# Minimum direct gap and mean nearest-neighbour distance of crystals that contain bromine

Here are calculated values for 9 crystals that contain bromine, covering minimum direct gap and mean nearest-neighbour distance, obtained with WC using Quantum ESPRESSO.

| crystal | structure | minimum direct gap (eV) | mean nearest-neighbour distance (Å) |
|---|---|---|---|
| BaSrBrN | R3m | 1.5 | 2.81 |
| RbBr | rock salt | 4.3 | 3.43 |
| NaBr | rock salt | 4.0 | 2.98 |
| CsBr | rock salt | 4.4 | 3.61 |
| La2I3Br3 | P-6 | 2.7 | 3.17 |
| AgBr | rock salt | 2.5 | 2.84 |
| La2Br3F3 | P-6 | 3.6 | 2.70 |
| KBr | rock salt | 4.4 | 3.29 |
| NaAgIBr | R3m | 1.9 | 2.93 |

There is a general tendency for the mean nearest-neighbour distance to be larger where the minimum direct gap is larger, with some exceptions. The trend breaks for La2Br3F3 relative to NaAgIBr, where a larger minimum direct gap (3.6 eV rather than 1.9 eV) comes with a mean nearest-neighbour distance that is smaller, namely 2.70 Å rather than 2.93 Å. In the sequence NaBr 4.0 eV, KBr 4.4 eV, RbBr 4.3 eV, CsBr 4.4 eV, the minimum direct gap changes direction along the way rather than moving one way throughout.